The minimum direct gaps of 13 crystals of space group Fm-3m were calculated with PBEsol in PySCF 2.15.1, and the results are collected in the following table. Before these calculations, the structures were relaxed with r2SCAN, a different method. Only the mean atomic mass does not stem from the calculations, since the formula already determines it.

```
crystal    minimum direct gap (eV)  mean atomic mass (u)
Rb2PtI6                      0.446                125.27
Cs2PtBr6                     1.269                104.48
Cs2TeBr6                     2.272                 96.98
Cs2SnBr6                     1.338                 95.99
Tl2PtCl6                     1.520                 90.73
Cs2PbCl6                     1.293                 76.19
Cs2PtCl6                     1.923                 74.84
Cs2SnCl6                     2.622                 66.36
Sr2HfPbO6                    2.608                 65.69
Cs2ZrCl6                     3.606                 63.30
Cs2GeCl6                     2.180                 61.24
Ba2HfTiO6                    2.333                 59.70
Sr2ZrHfO6                    3.423                 54.09
```

Of all the crystals in the table, Cs2ZrCl6 has the largest minimum direct gap, 3.606 eV, and Rb2PtI6 the smallest, 0.446 eV. Broadly speaking, the crystals with a larger minimum direct gap are those with a lower mean atomic mass, though the link is a tendency rather than a rule.

One exception is Cs2TeBr6 compared with Cs2PbCl6. Its minimum direct gap of 2.272 eV exceeds the 1.293 eV of Cs2PbCl6, while its mean atomic mass of 96.98 u is higher than the 76.19 u of Cs2PbCl6. The 4 crystals that contain platinum have a mean minimum direct gap of 1.290 eV, while the others average 2.408 eV.